Table of ionisation energy, band gap and electron affinity for films that contain aluminium

Calculated ionisation energy, band gap and electron affinity for 16 films that contain aluminium. Method PBE, program VASP. Structures relaxed beforehand with PBEsol.

| crystal | crystal structure | film | ionisation energy (eV) | band gap (eV) | electron affinity (eV) |
|---|---|---|---|---|---|
| TaAlO4(010) | Pbcn | 11.3 Å | 7.04 | 3.410 | 3.629 |
| Al2O3(100) | C2/m | 5.7 Å | 6.98 | 4.247 | 2.733 |
| Al4GeO8(001) | C2/m | 15.1 Å | 6.62 | 2.051 | 4.565 |
| Al2GaInO6(10-10) | P-3m1 | 5.5 Å | 6.27 | 1.747 | 4.522 |
| Al2Ga3P4N(11-20) | R3m | 3.7 Å | 5.88 | 2.313 | 3.569 |
| GaAlN2(010) | Pmc2_1 | 10.9 Å | 5.81 | 2.276 | 3.532 |
| Al3AsP2(11-20) | P3m1 | 9.8 Å | 5.55 | 0.884 | 4.661 |
| AlH3(100) | Pnnm | 8.1 Å | 5.51 | 2.610 | 2.901 |
| Al5As2P3(100) | Imm2 | 5.9 Å | 5.44 | 0.305 | 5.136 |
| AlTlAsP(11-20) | P3m1 | 8.2 Å | 5.31 | 1.204 | 4.102 |
| AlBP2(11-20) | P3m1 | 7.0 Å | 5.23 | 1.156 | 4.071 |
| Al2GaAs3(100) | Imm2 | 8.0 Å | 5.23 | 1.073 | 4.152 |
| AlGaInSb3(100) | Imm2 | 11.1 Å | 4.55 | 0.488 | 4.059 |
| AlBN2(11-20) | P3m1 | 12.8 Å | 4.44 | 1.839 | 2.605 |
| ScAlIn2N4(110) | – | 9 Å, Al at the surface | 4.29 | 0.225 | 4.068 |
| ScAlN2(010) | C2/m | 4.5 Å | 3.77 | 0.387 | 3.387 |

Of all entries, Al2O3(100) has the largest band gap and ScAlIn2N4(110) the smallest (4.247 eV and 0.225 eV). Crystals with a larger band gap mostly have a higher ionisation energy as well. Exception: AlBN2(11-20) has the larger band gap (1.839 eV vs 0.884 eV for Al3AsP2(11-20)), but its ionisation energy is lower (4.44 eV vs 5.55 eV). Crystals that contain oxygen: 4, mean band gap 2.864 eV. All others: mean 1.230 eV.